We ran rVV10 calculations in the unnamed plane-wave code for 7 silicon-doped crystals that contain tellurium. The table gives the resulting distance to the site's neighbours, change in volume per atom and substitution energy for each of them.

| crystal | crystal structure | defect | mean distance to neighbours (Å) | change in volume (%) | substitution energy (eV) |
|---|---|---|---|---|---|
| Sb2Te2Se | R-3m | Si-doped, cell of 35 atoms | 2.732 | -1.48 | 1.9 |
| Bi2Te2S | R-3m | Si-doped, cell of 35 atoms | 2.986 | -1.44 | 1.4 |
| GeBi2Te4 | R-3m | Si-doped, cell of 28 atoms | 3.081 | -2.05 | 1.2 |
| BiSb5Te6Se3 | Cm | Si-doped, cell of 30 atoms | 2.962 | -1.29 | 1.0 |
| GeSb4Te7 | P-3m1 | Si-doped, cell of 48 atoms | 3.060 | -1.21 | 0.8 |
| Sb4Te3Se3 | C2/m | Si-doped, cell of 30 atoms | 2.938 | -1.29 | 0.8 |
| As2Te3 | R-3m | Si-doped, cell of 35 atoms | 2.907 | -0.55 | 0.5 |

Sorting the table by change in volume per atom shows that the substitution energy mostly goes the other way, so a larger change in volume per atom tends to go with a lower substitution energy. Compare Si-doped Sb2Te2Se with Si-doped GeBi2Te4: the change in volume per atom is larger for Si-doped Sb2Te2Se (-1.48 % against -2.05 %), while the substitution energy is higher (1.9 eV against 1.2 eV). Si-doped Sb2Te2Se stands out with the highest substitution energy in the table (1.9 eV), and Si-doped As2Te3 has the lowest substitution energy (0.5 eV). All defects here are neutral. Their energies are for atoms exchanged with the pure elements.